The following table reports calculated formation energy and maximum zone-centre phonon frequency without LO shift for 9 crystals of three elements, obtained with vdW-DF3-opt2 in Quantum ESPRESSO.

| crystal | structure | formation energy (eV/atom) | max. phonon at Γ, no LO shift (cm⁻¹) |
|---|---|---|---|
| Zn2BeS3 | Imm2 | -1.01 | 539 |
| MgAl2Se4 | R-3m | -0.98 | 462 |
| PtIrSi | half-Heusler | -0.64 | 357 |
| MgSc2Se4 | R-3m | -1.37 | 350 |
| PdPtSi | half-Heusler | -0.64 | 320 |
| MgGa2Se4 | R-3m | -0.76 | 310 |
| AlGeTe3 | P-31m | -0.23 | 283 |
| AlPbTe3 | P-31m | -0.13 | 243 |
| Sn3Te2Se | P-3m1 | -0.36 | 141 |

For the majority of entries, a crystal whose formation energy is higher than that of another has a lower maximum zone-centre phonon frequency without LO shift. This trend is not without exceptions. MgAl2Se4 has a higher formation energy than MgSc2Se4 (-0.98 eV/atom against -1.37 eV/atom), yet its maximum zone-centre phonon frequency without LO shift is higher (462 cm⁻¹ against 350 cm⁻¹). With a maximum zone-centre phonon frequency without LO shift of 539 cm⁻¹, Zn2BeS3 stands at the upper end of the range, while Sn3Te2Se, at 141 cm⁻¹, marks the lower end. The 3 crystals that contain tellurium have a mean maximum zone-centre phonon frequency without LO shift of 222 cm⁻¹, compared with 390 cm⁻¹ for the remaining crystals.